# Calculated values of formation energy and maximum zone-centre phonon frequency without LO shift for crystals that contain manganese

Calculated formation energy and maximum zone-centre phonon frequency without LO shift of 11 crystals that contain manganese are collected in the table. All values were obtained with SevenNet-l3i5 in SevenNet 0.13.0.

| crystal | formation energy (eV/atom) | max. phonon at Γ, no LO shift (cm⁻¹) |
|---|---|---|
| Gd2MnFeSi2 (P-4m2) | -0.6046 | 363.8 |
| Li2MnN2 (P-3m1) | -0.4714 | 632.8 |
| MnCo2Si (Heusler) | -0.4581 | 302.6 |
| Mn2GaNiN (P4/mmm) | -0.2933 | 500.4 |
| Mn3Ni3BiP2 (P-6) | -0.2834 | 373.3 |
| MnCoNiGe (F-43m) | -0.2411 | 205.5 |
| MnPd (CsCl type) | -0.2185 | 132.1 |
| Mn3Ga (Pm-3n) | -0.1439 | 326.6 |
| MnCoTe (half-Heusler) | -0.1394 | 235.0 |
| MnCoNi2 (F-43m) | 0.0299 | 228.6 |
| MnHgSi (half-Heusler) | 0.4306 | 170.7 |

MnHgSi has the highest formation energy in the table, and Gd2MnFeSi2 has the lowest formation energy. Where the formation energy is higher, the maximum zone-centre phonon frequency without LO shift is usually lower. Compared with MnPd, MnCoNi2 has a higher formation energy (0.0299 eV/atom against -0.2185 eV/atom) but a higher maximum zone-centre phonon frequency without LO shift (228.6 cm⁻¹ against 132.1 cm⁻¹), contrary to the trend. Mn2GaNiN and Gd2MnFeSi2 likewise do not follow the tendency. The formation energy is higher for Mn2GaNiN (-0.2933 eV/atom) than for Gd2MnFeSi2 (-0.6046 eV/atom), whereas the maximum zone-centre phonon frequency without LO shift is higher for Mn2GaNiN (500.4 cm⁻¹) than for Gd2MnFeSi2 (363.8 cm⁻¹).